For 7 crystals of space group R-3m I ran RPBE calculations in GPAW 26.7.0 to get the density of states near the Fermi level and net spin moment per atom. The values are in the table. Before these runs, the structures were relaxed with PBEsol. Mean atomic masses follow from the formulas alone.

```json
[
  {"crystal": "Fe2Co3Pt3", "DOS within 0.2 eV of the Fermi level (states/eV per atom)": 0.942, "mean atomic mass (u)": 109.2, "net moment per atom (μB)": 1.53},
  {"crystal": "NaNiO2", "DOS within 0.2 eV of the Fermi level (states/eV per atom)": 0.538, "mean atomic mass (u)": 28.4, "net moment per atom (μB)": 0.25},
  {"crystal": "Fe2Co3Ni3", "DOS within 0.2 eV of the Fermi level (states/eV per atom)": 1.356, "mean atomic mass (u)": 58.1, "net moment per atom (μB)": 1.53},
  {"crystal": "VAgTe2", "DOS within 0.2 eV of the Fermi level (states/eV per atom)": 0.872, "mean atomic mass (u)": 103.5, "net moment per atom (μB)": 0.52},
  {"crystal": "CrMoC2", "DOS within 0.2 eV of the Fermi level (states/eV per atom)": 0.498, "mean atomic mass (u)": 43.0, "net moment per atom (μB)": 0.40},
  {"crystal": "Co3PtSiS2", "DOS within 0.2 eV of the Fermi level (states/eV per atom)": 0.728, "mean atomic mass (u)": 66.3, "net moment per atom (μB)": 0.34},
  {"crystal": "FeNi", "DOS within 0.2 eV of the Fermi level (states/eV per atom)": 0.865, "mean atomic mass (u)": 57.3, "net moment per atom (μB)": 1.55}
]
```

The density of states near the Fermi level of Fe2Co3Ni3, 1.356 states/eV per atom, is the highest density of states near the Fermi level here, while that of CrMoC2, 0.498 states/eV per atom, is the lowest density of states near the Fermi level. Crystals with a higher density of states near the Fermi level mostly have a higher mean atomic mass as well, though not in every case.

I note Fe2Co3Ni3 as an exception. Against VAgTe2, it has the higher density of states near the Fermi level (1.356 states/eV per atom against 0.872 states/eV per atom), while its mean atomic mass is lower (58.1 u against 103.5 u). For VAgTe2 and FeNi the density of states near the Fermi level is almost the same (0.872 states/eV per atom, 0.865 states/eV per atom). The mean atomic mass is not: 103.5 u for VAgTe2, 57.3 u for FeNi. Taking only the 3 crystals that contain iron, I get a mean density of states near the Fermi level of 1.054 states/eV per atom. The others give 0.659 states/eV per atom.